Calculated values of density of states near the Fermi level, bulk modulus and mean nearest-neighbour distance for crystals with the fcc structure

The table below gives the density of states near the Fermi level, bulk modulus and mean nearest-neighbour distance for 6 crystals with the fcc structure. All values were obtained from revPBE calculations carried out in GPAW.

```
crystal  DOS within 0.2 eV of the Fermi level (states/eV per atom)  bulk modulus (GPa)  mean nearest-neighbour distance (Å)
Cu                                                           0.310              126.59                                 2.60
Ir                                                           0.954              337.92                                 2.74
Pt                                                           1.925              232.48                                 2.82
Ti                                                           1.765              104.89                                 2.93
Au                                                           0.296              126.23                                 2.97
Zr                                                           1.554               86.91                                 3.22
```

The bulk modulus and the mean nearest-neighbour distance are inversely correlated: where the bulk modulus is higher, the mean nearest-neighbour distance is usually smaller. Comparing Ir and Cu shows a deviation from this behaviour, since Ir combines a higher bulk modulus (337.92 GPa against 126.59 GPa) with a mean nearest-neighbour distance that is larger (2.74 Å against 2.60 Å). Among the crystals considered, Zr has the largest mean nearest-neighbour distance (3.22 Å), whereas Cu has the smallest mean nearest-neighbour distance (2.60 Å).